Table of gap between filled and empty levels and substitution energy for point defects in crystals that contain lanthanum

Below are the gap between filled and empty levels and substitution energy of 6 point defects in crystals that contain lanthanum. They were calculated with r2SCAN+D3(BJ)-ATM. The program was the unnamed code.

| crystal | crystal structure | defect | gap between filled and empty levels (eV) | substitution energy (eV) |
|---|---|---|---|---|
| La2O3 | P-3m1 | H-doped, cell of 45 atoms | 0.000 | 5.9 |
| La2MgGeO6 | R-3 | In-doped, cell of 40 atoms | 0.000 | 3.7 |
| LaCO | C2/m | P-doped, cell of 24 atoms | 0.395 | 1.3 |
| LaAlO3 | R-3c | Ag-doped, cell of 40 atoms | 1.078 | 10.4 |
| LaVO4 | P2_1/c | Sn-doped, cell of 24 atoms | 1.121 | 6.7 |
| Ba2LaTaO6 | R-3 | S-doped, cell of 30 atoms | 3.279 | 2.7 |

No clear link between the gap between filled and empty levels and the substitution energy appears in this table. We consider neutral defects only. Each energy assumes that atoms are exchanged with the pure elements.